Here are 7 point defects in crystals that contain gallium, and for each one we've got the substitution energy, change in volume per atom and density of states near the Fermi level, computed with r2SCAN using VASP 6.6.1.

| crystal | crystal structure | defect | substitution energy (eV) | change in volume (%) | DOS within 0.4 eV of the Fermi level (states/eV per atom) |
|---|---|---|---|---|---|
| GaCuSn2O6 | R3 | Pb-doped, cell of 40 atoms | 2.601 | 4.0 | 0.6 |
| Ga2SbP | P3m1 | Si-doped, cell of 36 atoms | 1.628 | 0.2 | 0.2 |
| GaInAsN | P3m1 | Pb-doped, cell of 36 atoms | 1.331 | 1.8 | 0.2 |
| Ga4PN3 | P3m1 | Zn-doped, cell of 32 atoms | 0.036 | -0.4 | 0.0 |
| GaInTe2 | R-3m | Pd-doped, cell of 28 atoms | -0.076 | -3.0 | 0.3 |
| GaMo3 | Pm-3n | Al-doped, cell of 32 atoms | -0.313 | 0.0 | 0.4 |
| SrAl2GaAs | P3m1 | Ge-doped, cell of 30 atoms | -0.451 | -0.3 | 0.2 |

There's a general trend here: the higher the substitution energy, the larger the change in volume per atom, more or less. Zn-doped Ga4PN3 and Al-doped GaMo3 don't follow the trend. The substitution energy of Zn-doped Ga4PN3 is 0.036 eV, that of Al-doped GaMo3 -0.313 eV, yet Zn-doped Ga4PN3 has the smaller change in volume per atom: -0.4 % against 0.0 %. Compare Pd-doped GaInTe2 with Ge-doped SrAl2GaAs as well: Pd-doped GaInTe2 has a higher substitution energy, -0.076 eV against -0.451 eV, and still its change in volume per atom of -3.0 % is smaller than the -0.3 % we get for Ge-doped SrAl2GaAs. The range of substitution energy runs from -0.451 eV for Ge-doped SrAl2GaAs up to 2.601 eV for Pb-doped GaCuSn2O6.

A note on the defects: they are neutral, and the energies assume atoms are exchanged with the pure elements.